Listed here are 8 crystals of space group P4_2/mnm with their minimum direct gaps, calculated with mBJ in VASP 6.6.1. Before these calculations, the structures were relaxed with PBEsol. The column for mean atomic mass is derived from the formula alone.

```
crystal  mean atomic mass (u)  minimum direct gap (eV)
TiO2                    26.62                      2.7
Li2TiF6                 19.53                      6.0
ZnO                     40.69                      2.5
SnO2                    50.24                      2.8
Na3AgO3                 32.12                      2.7
MgO                     20.15                      5.7
BeO                     12.51                      9.3
Li2PtF6                 35.88                      4.0
```

At 9.3 eV, the minimum direct gap of BeO is the largest in the set. The minimum direct gap of ZnO is the smallest, at 2.5 eV. There is a tendency for the minimum direct gap to decrease as the mean atomic mass increases. Compare Li2PtF6 and TiO2. The mean atomic mass is 35.88 u for Li2PtF6 and 26.62 u for TiO2. The minimum direct gap of Li2PtF6, 4.0 eV, is nevertheless larger than that of TiO2, 2.7 eV.